**Calculated minimum optical phonon frequency, Drude plasma energy and lattice parameter a for crystals of the Cu3Au type**

We calculated the minimum optical phonon frequency, Drude plasma energy and lattice parameter a of 8 crystals of the Cu3Au type with PBE, using VASP, and list them in the table.

```json
[
  {"crystal": "ScAl3", "min. optical phonon at Γ (cm⁻¹)": 230, "Drude plasma energy (eV)": 5.7, "a (Å)": 4.106},
  {"crystal": "Ni3Si", "min. optical phonon at Γ (cm⁻¹)": 195, "Drude plasma energy (eV)": 1.8, "a (Å)": 3.505},
  {"crystal": "Al3Rh", "min. optical phonon at Γ (cm⁻¹)": 130, "Drude plasma energy (eV)": 5.6, "a (Å)": 3.874},
  {"crystal": "NiPt3", "min. optical phonon at Γ (cm⁻¹)": 115, "Drude plasma energy (eV)": 7.0, "a (Å)": 3.876},
  {"crystal": "NbW3", "min. optical phonon at Γ (cm⁻¹)": 99, "Drude plasma energy (eV)": 7.4, "a (Å)": 4.081},
  {"crystal": "CuAu3", "min. optical phonon at Γ (cm⁻¹)": 78, "Drude plasma energy (eV)": 7.1, "a (Å)": 4.045},
  {"crystal": "CdAu3", "min. optical phonon at Γ (cm⁻¹)": 64, "Drude plasma energy (eV)": 8.3, "a (Å)": 4.204},
  {"crystal": "LaPb3", "min. optical phonon at Γ (cm⁻¹)": 55, "Drude plasma energy (eV)": 6.3, "a (Å)": 4.976}
]
```

The highest Drude plasma energy belongs to CdAu3 (8.3 eV) and the lowest to Ni3Si (1.8 eV). Crystals with a higher Drude plasma energy tend to have a lower minimum optical phonon frequency. NbW3 and LaPb3 provide a counterexample. The Drude plasma energy of NbW3 is higher (7.4 eV against 6.3 eV), but the minimum optical phonon frequency of NbW3 is higher (99 cm⁻¹ against 55 cm⁻¹). For ScAl3 and Al3Rh, the Drude plasma energies nearly agree at 5.7 eV and 5.6 eV, while the minimum optical phonon frequencies, 230 cm⁻¹ and 130 cm⁻¹, are clearly apart.